# Calculated values for crystals that contain nitrogen, band gaps

For 9 crystals that contain nitrogen we calculated the band gaps with r2SCAN, using GPAW. The results are collected in the table below. The structures used here were first relaxed with PBE. The tabulated values were then calculated on those fixed structures. Do not count the mean atomic mass among the computed results. It is fixed by the formula.

| crystal | structure | band gap (eV) | mean atomic mass (u) |
|---|---|---|---|
| Si3Ge3N8 | R3 | 3.40 | 30 |
| Al3BP2N2 | Pm | 0.96 | 23 |
| LaSc2N3 | P-3m1 | 0.21 | 45 |
| HfMoN2 | P-3m1 | 0.00 | 76 |
| Zr2HfCN2 | I4mm | 0.00 | 67 |
| Li7Au2N3 | R-3m | 0.50 | 40 |
| TiSi2GeN4O2 | P1 | 3.01 | 26 |
| HfN | rock salt | 0.00 | 96 |
| Y3Al3In2N8 | Pm | 1.30 | 43 |

Averaged over the 3 crystals that contain hafnium, the band gap is 0.00 eV, compared with 1.56 eV for the remaining crystals. The table shows an inverse tendency between mean atomic mass and band gap. A higher mean atomic mass mostly comes with a smaller band gap. When Si3Ge3N8 and Al3BP2N2 are compared, the tendency is reversed: Si3Ge3N8 has the higher mean atomic mass, 30 u against 23 u, yet its band gap is larger, 3.40 eV against 0.96 eV.